### Degree of spin polarisation near the Fermi level, density of states near the Fermi level and maximum atomic spin moment of crystals that contain manganese

For 7 crystals that contain manganese, the degree of spin polarisation near the Fermi level, density of states near the Fermi level and maximum atomic spin moment were calculated with LDA using the unnamed code, and the results are collected in the table below. The mean atomic mass is not a result of the calculations. It follows directly from the chemical formula.

| crystal | degree of spin polarisation (%) | DOS within 0.2 eV of the Fermi level (states/eV per atom) | max. spin moment of an atom (μB) | mean atomic mass (u) |
|---|---|---|---|---|
| MnNiSn | 31 | 0.764 | 2.8 | 77.4 |
| MnGaNi | 18 | 0.649 | 2.5 | 61.1 |
| MnNiGe | 11 | 0.644 | 2.3 | 62.1 |
| MnNiSi | 27 | 0.814 | 1.8 | 47.2 |
| Mn3Sn | 66 | 1.423 | 1.3 | 70.9 |
| Mn3Ga | 45 | 1.473 | 0.8 | 58.6 |
| Mn3Al | 15 | 1.490 | 0.3 | 47.9 |

There is a general tendency for the maximum atomic spin moment to fall as the density of states near the Fermi level rises: a higher density of states near the Fermi level mostly goes with a smaller maximum atomic spin moment. MnNiSn and MnNiGe go against this tendency. The density of states near the Fermi level is higher for MnNiSn (0.764 states/eV per atom) than for MnNiGe (0.644 states/eV per atom), whereas the maximum atomic spin moment of MnNiSn, 2.8 μB, is larger than that of MnNiGe, 2.3 μB.